## Density of states near the Fermi level, density and mean nearest-neighbour distance of crystals that contain iridium

For 15 crystals that contain iridium, this entry gives density of states near the Fermi level, density and mean nearest-neighbour distance as obtained from revTPSS calculations in VASP.

```
crystal,DOS within 0.2 eV of the Fermi level (states/eV per atom),density (g/cm³),mean nearest-neighbour distance (Å)
LaIrGe (I4_1md),0.538,10.039,2.6711
IrO2 (rutile),0.500,11.475,1.9721
IrRu (P4/nmm),0.872,17.669,2.6797
LiIr (WC type),0.632,12.541,2.6406
PtIr (R-3m),1.286,22.142,2.7277
LiGa2Ir (Heusler),0.367,10.421,2.5974
IrRu4W (Amm2),0.815,15.677,2.6548
Al2RhIr (P4/mmm),0.267,10.921,2.5787
Pt2Ir2SiGe3 (Pm),0.147,13.747,2.4508
PtIrW2 (Pmm2),0.464,21.242,2.7238
PtIr (CsCl type),1.480,21.672,2.6812
LaIr3Si2 (P6/mmm),0.309,12.889,2.5748
PtIr (Cmmm),1.164,21.713,2.6696
PtIrSi (half-Heusler),0.283,15.549,2.4333
AlGaIr2 (P4/mmm),0.364,14.748,2.5978
```

Between Pt2Ir2SiGe3, at 0.147 states/eV per atom, and PtIr (CsCl type), at 1.480 states/eV per atom, lie all other densities of states near the Fermi level of the table. In most cases, a crystal whose density of states near the Fermi level is higher also has a larger mean nearest-neighbour distance. Against the trend, IrO2 combines a higher density of states near the Fermi level than Al2RhIr (0.500 states/eV per atom versus 0.267 states/eV per atom) with a smaller mean nearest-neighbour distance (1.9721 Å versus 2.5787 Å). Another exception is formed by IrRu4W and PtIrW2, since IrRu4W combines the higher density of states near the Fermi level (0.815 states/eV per atom, versus 0.464 states/eV per atom for PtIrW2) with a mean nearest-neighbour distance that is smaller (2.6548 Å, versus 2.7238 Å).